Crystals that contain niobium: density of states near the Fermi level, mean nearest-neighbour distance and formation energy

The table lists density of states near the Fermi level, mean nearest-neighbour distance and formation energy for 16 crystals that contain niobium. All values were calculated with HSE06 in the unnamed code.

```
crystal            DOS within 0.2 eV of the Fermi level (states/eV per atom)  mean nearest-neighbour distance (Å)  formation energy (eV/atom)
NbAu3 (P4/mmm)                                                           0.5                                2.888                     -0.0882
Ta4NbMo (C2/m)                                                           0.8                                2.766                     -0.0810
Nb2Pd (P4/nmm)                                                           0.6                                2.738                     -0.3000
NbAl6Mo (P4/mmm)                                                         0.3                                2.688                     -0.4087
TaNbSi (Fmmm)                                                            0.4                                2.599                     -0.6854
TiNbSi2Ge2 (F222)                                                        0.2                                2.569                     -0.4966
NbV2Si6 (C222)                                                           0.3                                2.480                     -0.5387
Nb2NiSi2 (Immm)                                                          0.2                                2.407                     -0.8268
NbV2C (Cmcm)                                                             0.3                                2.233                     -0.5252
Hf3NbN4 (Pmmm)                                                           0.3                                2.218                     -1.5933
ZrNb2CN2 (I4/mmm)                                                        0.3                                2.190                     -1.0781
Nb3VCN3 (P3m1)                                                           0.3                                2.167                     -1.0004
Nb4CN2 (I-4m2)                                                           0.4                                2.155                     -0.9505
Ta2NbRuN4 (Pmm2)                                                         0.2                                2.089                     -0.7322
NbV5C3 (P31m)                                                            0.3                                2.002                     -0.6064
NbO2 (I4_1/amd)                                                          0.2                                1.997                     -2.5472
```

Mostly, the mean nearest-neighbour distance is larger in crystals whose formation energy is higher. The tendency does not always hold. For NbV5C3, the formation energy is higher than for Hf3NbN4 (-0.6064 eV/atom against -1.5933 eV/atom), and still its mean nearest-neighbour distance is smaller (2.002 Å against 2.218 Å). The mean nearest-neighbour distance ranges from 1.997 Å for NbO2 to 2.888 Å for NbAu3.